## Crystals that contain iron and their density of states near the Fermi level and maximum atomic spin moment

Below you will find 10 crystals that contain iron. Their density of states near the Fermi level and maximum atomic spin moment were computed with r2SCAN in the unnamed code. The crystal structures had been relaxed with PBEsol before these calculations.

```
crystal     structure  DOS within 0.2 eV of the Fermi level (states/eV per atom)  max. spin moment of an atom (μB)
FeNi3PtRu3      P-4m2                                                       1.02                             2.871
FeCo2Pt          Pmmm                                                       0.81                             2.949
Fe2CoNi2         R-3m                                                       0.80                             2.839
FeNi2Pt          Cmmm                                                       0.72                             3.202
Fe5Co4Ni       P4/mmm                                                       0.64                             3.053
FeCoTe2          Imm2                                                       0.59                             2.278
FeO         rock salt                                                       0.58                             3.510
FeCuSe2         P-42m                                                       0.58                             3.154
FeCoB            Ima2                                                       0.49                             2.419
Fe3Ag3Sb2        P4mm                                                       0.44                             2.796
```

In this table there is no clear relation between density of states near the Fermi level and maximum atomic spin moment. The mean density of states near the Fermi level is 0.85 states/eV per atom for the 3 crystals that contain platinum and 0.59 states/eV per atom for all others. Compare FeCoTe2 and FeO. Their density of states near the Fermi level is close (0.59 states/eV per atom versus 0.58 states/eV per atom), while their maximum atomic spin moment is not (2.278 μB versus 3.510 μB).